Calculated band gaps for crystals of space group P-4m2

This table lists the band gaps of 11 crystals of space group P-4m2, calculated with MS2 in GPAW 26.7.0. Before the present calculations, each structure was relaxed with PBE. The column of mean atomic mass is computed from composition, not from the calculations.

\begin{tabular}{lrr}
\hline
crystal & band gap (eV) & mean atomic mass (u) \\
\hline
CuHgH2O2 & 0.0 & 50 \\
Si3C & 0.0 & 24 \\
GaAlSb2 & 0.7 & 85 \\
InAlSb2 & 0.8 & 96 \\
AlInAs2 & 1.0 & 73 \\
SiPbC2 & 1.1 & 65 \\
SiSnC2 & 1.2 & 43 \\
Ga2AsP & 1.3 & 61 \\
GeSiC2 & 1.7 & 31 \\
AlInP2 & 1.9 & 51 \\
MgZnO2 & 1.9 & 30 \\
\hline
\end{tabular}

No systematic connection between the mean atomic mass and the band gap is apparent in these data.